# Films that contain cobalt and their calculated net spin moment per atom and mean nearest-neighbour distance

In the table below are the net spin moment per atom and mean nearest-neighbour distance of 10 films that contain cobalt. These values were not taken from elsewhere but calculated by us with PBEsol in GPAW 26.7.0.

| crystal | crystal structure | film | net moment per atom (μB) | mean nearest-neighbour distance (Å) |
|---|---|---|---|---|
| CoSn(10-10) | P6/mmm | 6.0 Å | 0.2 | 2.510 |
| Co2C(100) | Pnnm | 8.6 Å | 0.3 | 1.870 |
| CoCu2(11-20) | CdI2 type | 3.7 Å | 0.6 | 2.377 |
| Co2B(101) | I4/mcm | 4.8 Å | 0.7 | 2.048 |
| AlCoRu(001) | Cmcm | 10.6 Å | 0.7 | 2.424 |
| CoCu(111) | – | 8 Å, Co at the surface | 0.8 | 2.503 |
| CoF2(001) | rutile | 8.0 Å | 1.0 | 1.929 |
| Co2NiCu(100) | I4/mmm | 5.1 Å | 1.1 | 2.416 |
| Fe3Co2Ni(110) | P4/mmm | 8.0 Å | 2.1 | 2.382 |
| MnFeCoPt(110) | P4mm | 8.0 Å | 2.1 | 2.449 |

The net spin moment per atom of CoCu2(11-20) and of Fe3Co2Ni(110) differs clearly (0.6 μB and 2.1 μB) even though their mean nearest-neighbour distance is nearly identical (2.377 Å and 2.382 Å). The mean nearest-neighbour distance and the net spin moment per atom do not appear to be connected in any clear way for these crystals.